## Crystals of three elements: volumes per atom

I ran PBE calculations in ABINIT 10.8.3 for 10 crystals of three elements, and the table collects their volumes per atom. I took the mean atomic mass straight from the formula, not from the calculations.

| crystal | structure | volume per atom (Å³) | mean atomic mass (u) |
|---|---|---|---|
| BaZrO3 | cubic perovskite | 15.13 | 55.31 |
| KMgF3 | cubic perovskite | 13.30 | 24.08 |
| KZnF3 | cubic perovskite | 14.01 | 32.29 |
| CsPbBr3 | cubic perovskite | 43.36 | 115.96 |
| SrMoO3 | cubic perovskite | 12.72 | 46.31 |
| CsPbCl3 | cubic perovskite | 37.86 | 89.29 |
| CsCaF3 | cubic perovskite | 19.15 | 46.00 |
| Sr3SnO | Pm-3m | 27.61 | 79.51 |
| CsSnI3 | cubic perovskite | 50.25 | 126.46 |
| KTaO3 | cubic perovskite | 12.97 | 53.61 |

Where the mean atomic mass is higher, the volume per atom is usually larger too. One case against the trend: for SrMoO3 the mean atomic mass is 46.31 u and the volume per atom is 12.72 Å³, for KMgF3 the mean atomic mass is 24.08 u and the volume per atom is 13.30 Å³. The higher mean atomic mass here comes with the smaller volume per atom.

Of the entries, 4 contain caesium. Their mean volume per atom is 37.66 Å³, while the other crystals come to 15.96 Å³. Volume per atom ranges from 12.72 Å³ for SrMoO3 up to 50.25 Å³ for CsSnI3.